Calculated mean nearest-neighbour distance, c-axis phonon-limited resistivity at 300 K and Fermi velocity of crystals of space group P-3m1 that contain tungsten

We calculated the mean nearest-neighbour distance, c-axis phonon-limited resistivity at 300 K and Fermi velocity of 8 crystals of space group P-3m1 that contain tungsten at the PBEsol level with the unnamed code. The values are listed in the table below.

\begin{tabular}{lrrr}
\hline
crystal & mean nearest-neighbour distance (Å) & c-axis phonon-limited resistivity at 300 K (μΩ cm) & mean Fermi velocity (×10⁵ m/s) \\
\hline
WMo2 & 2.715 & 5.2 & 7.622 \\
Ta2W & 2.780 & 11.2 & 4.821 \\
Nb2W & 2.789 & 9.3 & 5.034 \\
VWC2 & 2.131 & 28.2 & 3.420 \\
W2Mo & 2.724 & 5.2 & 7.943 \\
HfWC2 & 2.241 & 42.4 & 3.940 \\
NbW2 & 2.756 & 3.7 & 8.053 \\
WMoC2 & 2.193 & 23.8 & 3.608 \\
\hline
\end{tabular}

There is a general tendency for the c-axis phonon-limited resistivity at 300 K to decrease as the Fermi velocity increases. HfWC2 and VWC2 depart from this trend: HfWC2 has the higher Fermi velocity (3.940 ×10⁵ m/s against 3.420 ×10⁵ m/s), yet its c-axis phonon-limited resistivity at 300 K is higher (42.4 μΩ cm against 28.2 μΩ cm).